The table below lists electron affinity, ionisation energy and band gap for 16 films that contain indium, calculated with PBE in GPAW 26.7.0. Before these calculations, the structures were relaxed with PBEsol, which is not the method used here.

```
crystal         crystal structure    film  electron affinity (eV)  ionisation energy (eV)  band gap (eV)
InTe(110)                    C2/m  12.4 Å                    4.89                    5.14           0.25
LiInO2(001)              I4_1/amd   7.0 Å                    4.27                    5.27           1.00
In2TeC(11-20)                 R3m   3.9 Å                    3.67                    4.81           1.14
CsInTe3(010)               P2_1/c   6.6 Å                    2.84                    4.49           1.64
InN(11-20)               wurtzite   8.8 Å                    4.88                    5.33           0.45
InAuTe2(11-20)                R3m   6.8 Å                    4.21                    4.53           0.32
GaInSbN(11-20)               P3m1   3.9 Å                    3.24                    4.75           1.51
Hf2In2O7(010)                C2/m  13.5 Å                    4.34                    7.00           2.66
InBP2(11-20)                 P3m1   3.6 Å                    4.40                    5.26           0.87
Al2InP3(11-20)               P3m1   5.9 Å                    4.86                    5.41           0.55
Ga2InP3(010)                 Imm2   5.9 Å                    5.06                    5.30           0.24
GaInTe2(11-20)               R-3m   4.2 Å                    4.57                    5.02           0.45
In3Sb2P(010)                 Imm2  13.4 Å                    4.16                    4.55           0.39
InTlSe2(101)               I4/mcm   5.2 Å                    3.22                    4.65           1.43
ScInN2(11-20)                P3m1   7.1 Å                    3.24                    4.63           1.40
GaInSb2(11-20)               P3m1   6.7 Å                    4.21                    4.73           0.53
```

The ionisation energy ranges from 4.49 eV for CsInTe3(010) to 7.00 eV for Hf2In2O7(010). The data show that a higher ionisation energy is usually found alongside a larger electron affinity. Compared with Hf2In2O7(010), InTe(110) has a larger electron affinity, 4.89 eV against 4.34 eV. Its ionisation energy, however, is lower: 5.14 eV against 7.00 eV. With an electron affinity of 4.34 eV, Hf2In2O7(010) is close to InBP2(11-20) (4.40 eV). The ionisation energy of the two is nonetheless quite different, 7.00 eV for Hf2In2O7(010) and 5.26 eV for InBP2(11-20).